This table covers density and mean nearest-neighbour distance for 11 crystals of space group P4/nmm. The numbers come from calculations. They were run in SevenNet with SevenNet-0+D3(BJ). The atomic mass column needs no calculation. The formula fixes it.

| crystal | density (g/cm³) | mean atomic mass (u) | mean nearest-neighbour distance (Å) |
|---|---|---|---|
| RbLiS | 3.0 | 41 | 2.7702 |
| SrZnNF | 5.5 | 47 | 2.2816 |
| SrZnPF | 4.8 | 51 | 2.4780 |
| SrZnAsF | 5.5 | 62 | 2.5236 |
| BaPbF4 | 6.6 | 70 | 2.4120 |
| SrZnSbF | 5.6 | 73 | 2.6283 |
| Sb2Se2O | 6.3 | 83 | 2.5253 |
| LaZnSbO | 6.8 | 86 | 2.5589 |
| BaIF | 5.4 | 94 | 3.0004 |
| LaTeF | 7.0 | 95 | 2.8102 |
| AgI | 6.6 | 117 | 2.8726 |

The top value of the mean nearest-neighbour distance belongs to BaIF: 3.0004 Å. The bottom value belongs to SrZnNF: 2.2816 Å. There is a trend here. Where the mean atomic mass is higher, the mean nearest-neighbour distance is mostly larger as well. An exception is BaPbF4 compared with RbLiS. Its mean atomic mass is higher: 70 u versus 41 u. Its mean nearest-neighbour distance is smaller: 2.4120 Å versus 2.7702 Å. One element moves down its group in SrZnNF 2.2816 Å, SrZnPF 2.4780 Å, SrZnAsF 2.5236 Å, SrZnSbF 2.6283 Å. Each step raises the mean nearest-neighbour distance.